Bulk modulus, band gap and mean nearest-neighbour distance computed for crystals that contain chlorine

This table contains calculated values of the bulk modulus, band gap and mean nearest-neighbour distance for 9 crystals that contain chlorine. The calculations were made with PBEsol in VASP 6.6.1.

| crystal | bulk modulus (GPa) | band gap (eV) | mean nearest-neighbour distance (Å) |
|---|---|---|---|
| K4BrCl3 (R-3m) | 17.7 | 4.536 | 3.1492 |
| Sn2Pb2P2BrCl (P2/m) | 46.5 | 0.000 | 2.8919 |
| CsScBr2Cl (P4/mmm) | 34.5 | 0.000 | 2.8237 |
| TiCl2 (fluorite) | 66.4 | 0.842 | 2.6502 |
| YCl3 (ReO3 type) | 39.3 | 3.902 | 2.6086 |
| NaAgCl2 (R3m) | 26.1 | 1.942 | 2.5718 |
| Al2Ga2P3Cl3 (C2) | 62.2 | 1.083 | 2.3551 |
| Cs2BrClO6 (Cm) | 17.2 | 4.025 | 1.9078 |
| MgH4Cl2O2 (C2/m) | 22.4 | 5.400 | 1.3567 |

Crystals with a higher bulk modulus tend to have a smaller band gap. This does not hold for Al2Ga2P3Cl3 and CsScBr2Cl. The bulk modulus of Al2Ga2P3Cl3 is higher, 62.2 GPa against 34.5 GPa, while its band gap is larger, 1.083 eV against 0.000 eV.